The net spin moments per atom of crystals of space group R-3m, as calculated

Below, the net spin moments per atom are listed for 18 crystals of space group R-3m. These values were obtained from calculations with r2SCAN in VASP. The calculations were done on structures that had previously been relaxed with PBEsol. The mean atomic mass in the table was not calculated but follows from the formula of each crystal.

| crystal | net moment per atom (μB) | mean atomic mass (u) |
|---|---|---|
| CoCu3Pd4O8 | 0.308 | 50.20 |
| FeIr | 0.000 | 124.03 |
| CoPt | 1.097 | 127.01 |
| CoNiPt4Ru2 | 0.639 | 137.51 |
| CuCrO2 | 0.750 | 36.88 |
| Co3Ru4 | 1.006 | 83.01 |
| CoCu | 0.884 | 61.24 |
| Mn3Fe4 | 1.757 | 55.46 |
| LiGa4Fe6 | 1.202 | 56.45 |
| FeNi2Pt | 1.152 | 92.08 |
| Mn2PBr | 1.584 | 55.19 |
| Co5Cu3 | 1.131 | 60.66 |
| In2Fe3 | 1.401 | 79.43 |
| CoNiMo2Si2 | 0.417 | 60.95 |
| YCo3 | 0.960 | 66.43 |
| CoNiCu4 | 0.349 | 61.97 |
| Ta4CoRuMo2 | 0.159 | 134.46 |
| TiNbO4 | 0.167 | 34.13 |

The net spin moment per atom is largest for Mn3Fe4 (1.757 μB) and smallest for FeIr (0.000 μB). No clear tendency is found when the net spin moment per atom is compared with the mean atomic mass in this set. A mean net spin moment per atom of 0.408 μB is found for the 3 crystals that contain oxygen, compared with 0.916 μB for the rest. A clear difference in net spin moment per atom (1.131 μB against 0.417 μB) is found between Co5Cu3 and CoNiMo2Si2, even though their mean atomic masses (60.66 u and 60.95 u) are close.